## Computed volume per atom and density of crystals of space group P6_3/mmc

For 11 crystals of space group P6_3/mmc I calculated the volume per atom and density with r2SCAN+rVV10, running the calculations in VASP. The results are in the table that follows. The mean atomic mass is given by the formula and does not depend on the calculations.

```
crystal  mean atomic mass (u)  volume per atom (Å³)  density (g/cm³)
BN                       12.4                  8.95             2.30
AlN                      20.5                  9.66             3.52
CdF2                     50.1                 13.71             6.07
SrO                      51.8                 20.22             4.25
WSe2                    113.9                 20.77             9.11
GaAs                     72.3                 22.28             5.39
KF                       29.0                 22.55             2.14
BiS2                     91.0                 24.32             6.22
SnSe2                    92.2                 24.74             6.19
MoTe2                   117.0                 25.82             7.53
Sn                      118.7                 34.87             5.65
```

As a tendency, the volume per atom and the mean atomic mass rise together in this table. The tendency does not hold for KF and SrO. The volume per atom of KF is 22.55 Å³ and that of SrO is 20.22 Å³, but the mean atomic mass of KF, 29.0 u, is lower than the 51.8 u of SrO. Of all the crystals here, Sn has the largest volume per atom (34.87 Å³), while BN has the smallest (8.95 Å³).